**Calculated minimum direct gaps of crystals that contain titanium**

For 14 crystals that contain titanium, the minimum direct gaps were computed at the optB88-vdW level with SIESTA 5.4.2. The results are collected in the table. Prior to these calculations, all structures were relaxed using PBE. No calculation is required for the mean atomic mass, which is determined by the formula.

```
crystal                minimum direct gap (eV)  mean atomic mass (u)
Sr2ZrTiO6 (I4/m)                          2.62                 41.03
TiSiN2O (Cc)                              2.39                 23.99
BaSrTi2O6 (R3m)                           2.36                 41.67
TiO2 (Pbca)                               2.35                 26.62
Hf3TiO8 (P-4m2)                           2.31                 59.28
ZrHf2TiO8 (Pmm2)                          2.31                 52.01
KTi2BiO6 (P4/mmm)                         2.18                 43.98
KLaTi2O6 (P4/mmm)                         2.07                 36.97
Ba2ZrTiO6 (P4mm)                          2.02                 50.97
Ba3Ti2SnO9 (P4/mmm)                       1.97                 51.36
KScTi2O6 (P4/mmm)                         1.87                 27.58
TiPtSi (half-Heusler)                     1.71                 90.34
Zr2TiSiO8 (Cmmm)                          1.57                 32.20
TiSi2C3 (P3m1)                            1.18                 23.34
```

- The largest minimum direct gap in the table is found for Sr2ZrTiO6 (2.62 eV), the smallest for TiSi2C3 (1.18 eV).
- Within this set of crystals, the minimum direct gap shows no evident dependence on the mean atomic mass.
- When the 4 crystals that contain silicon are taken separately, their mean minimum direct gap is 1.71 eV, against 2.21 eV for all others.